## Minimum direct gap and ionisation energy in a set of films with (10-11) faces

This table reports calculated minimum direct gap and ionisation energy for 11 films with (10-11) faces. The calculations were made with HSE06 in the unnamed code.

| crystal | crystal structure | film | minimum direct gap (eV) | ionisation energy (eV) |
|---|---|---|---|---|
| MgZn2N2(10-11) | P-3m1 | 7.7 Å | 1.44 | 4.4 |
| SrMg2As2(10-11) | P-3m1 | 16.9 Å | 2.18 | 4.1 |
| Si(10-11) | P6_3/mmc | 4.4 Å, H-capped | 2.70 | 5.5 |
| ZnGeO3(10-11) | R-3 | 8.2 Å | 3.59 | 8.2 |
| CaSnO3(10-11) | R-3 | 4.5 Å | 3.95 | 5.5 |
| Hf2CN4(10-11) | P-3m1 | 5.7 Å | 4.02 | 6.3 |
| MgGeO3(10-11) | R-3 | 16.4 Å | 4.35 | 7.0 |
| Sc6TeO12(10-11) | R-3 | 11.8 Å | 4.76 | 7.2 |
| TiZnO3(10-11) | R-3 | 4.2 Å | 4.89 | 7.2 |
| ZrGe2O6(10-11) | P-31m | 12.4 Å | 5.09 | 8.2 |
| SrTa2O6(10-11) | P-31m | 10.4 Å | 6.08 | 8.2 |

The minimum direct gap is largest for SrTa2O6(10-11) and smallest for MgZn2N2(10-11), with values of 6.08 eV and 1.44 eV. As a tendency, the ionisation energy and the minimum direct gap rise together: the crystals whose ionisation energy is higher are mostly those whose minimum direct gap is larger. Compared with MgGeO3(10-11), ZnGeO3(10-11) has a higher ionisation energy, 8.2 eV against 7.0 eV. Its minimum direct gap, however, is smaller: 3.59 eV for ZnGeO3(10-11) and 4.35 eV for MgGeO3(10-11). Averaged over the 7 crystals that contain oxygen, the minimum direct gap is 4.67 eV. For the rest of the table, the mean is 2.58 eV.